**Density and volume per atom: crystals that contain molybdenum**

We calculated the density and volume per atom of 11 crystals that contain molybdenum with PBEsol, using VASP. The table collects the results. The column with the mean atomic mass needs no calculation. The formula fixes it.

| crystal | density (g/cm³) | volume per atom (Å³) | mean atomic mass (u) |
|---|---|---|---|
| CrMo3 (Fm-3m) | 9.823 | 14.36 | 85 |
| TiNbMo2 (Cmmm) | 8.721 | 15.84 | 83 |
| W3MoSi7Ge (I4mm) | 9.373 | 13.53 | 76 |
| Hf2Nb2Mo2C5 (Cm) | 10.000 | 12.00 | 72 |
| Cr5Mo3 (P4/mmm) | 8.892 | 12.79 | 68 |
| V2Mo (P6_3/mmc) | 7.880 | 13.90 | 66 |
| WMoSi4 (P4/nmm) | 8.138 | 13.34 | 65 |
| AgMo2BiO8 (I-4) | 6.719 | 13.11 | 53 |
| CrW2MoO12 (Pmm2) | 5.391 | 13.62 | 44 |
| MoO3 (P4/nmm) | 4.268 | 14.00 | 36 |
| MoSi2C3 (P3m1) | 4.704 | 11.07 | 31 |

Crystals with a higher density mostly have a higher mean atomic mass too. TiNbMo2 and Hf2Nb2Mo2C5 are one counterexample. The density of Hf2Nb2Mo2C5 (10.000 g/cm³) is higher than that of TiNbMo2 (8.721 g/cm³), but the mean atomic mass of Hf2Nb2Mo2C5 (72 u) is lower than that of TiNbMo2 (83 u). TiNbMo2 is less dense than Hf2Nb2Mo2C5 despite its heavier atoms. The whole effect comes from the volume per atom, 15.84 Å³ for TiNbMo2 and 12.00 Å³ for Hf2Nb2Mo2C5, because density is mean atomic mass over that volume.